A comparison of volume per atom, formation energy and minimum optical phonon frequency among crystals of space group P6/mmm

The entries of the following table give the volume per atom, formation energy and minimum optical phonon frequency of 15 crystals of space group P6/mmm, as computed with PBE in VASP 6.6.1. The mean atomic mass listed in the table is obtained from the formula, not from the calculations.

| crystal | volume per atom (Å³) | mean atomic mass (u) | formation energy (eV/atom) | min. optical phonon at Γ (cm⁻¹) |
|---|---|---|---|---|
| LiHgSi12 | 29.85 | 38.90 | 0.50 | -163.20 |
| WS3 | 28.00 | 70.00 | -0.04 | -119.25 |
| Mg2Bi | 26.36 | 85.86 | 0.05 | -100.93 |
| Ni6MoSi6 | 11.91 | 47.43 | -0.47 | -70.85 |
| RbNa3O2 | 17.58 | 31.07 | -0.91 | -65.48 |
| Cd2Bi | 26.99 | 144.60 | 0.11 | -38.64 |
| LaH2Cl | 21.02 | 44.09 | -1.10 | -37.83 |
| Ag2Bi | 22.78 | 141.57 | 0.14 | 21.93 |
| YH2Cl | 16.94 | 31.59 | -1.09 | 24.35 |
| SrAu5 | 21.90 | 178.75 | -0.46 | 40.00 |
| PrHg2 | 25.76 | 180.70 | -0.51 | 41.87 |
| RbC8 | 13.89 | 20.17 | -0.15 | 50.48 |
| ScH2Cl | 13.64 | 20.61 | -0.96 | 70.21 |
| HfCo3C2 | 9.78 | 63.22 | -0.12 | 94.75 |
| MgFeB4 | 8.59 | 20.57 | -0.11 | 180.42 |

On the whole, the volume per atom runs against the minimum optical phonon frequency, with crystals of higher minimum optical phonon frequency mostly showing a smaller volume per atom. The trend does not hold for every pair. For PrHg2 the minimum optical phonon frequency is 41.87 cm⁻¹, higher than the -70.85 cm⁻¹ of Ni6MoSi6, but the volume per atom of PrHg2 is 25.76 Å³, which is larger than the 11.91 Å³ found for Ni6MoSi6. At 180.42 cm⁻¹, the minimum optical phonon frequency of MgFeB4 is highest among these crystals, and at -163.20 cm⁻¹, that of LiHgSi12 is lowest. The densities from PBE are usually slightly too low, since the volumes it gives are slightly larger than measured ones. In the table of phonon frequencies, a negative value stands for an imaginary frequency. Such a mode indicates that the structure is not stable in this form.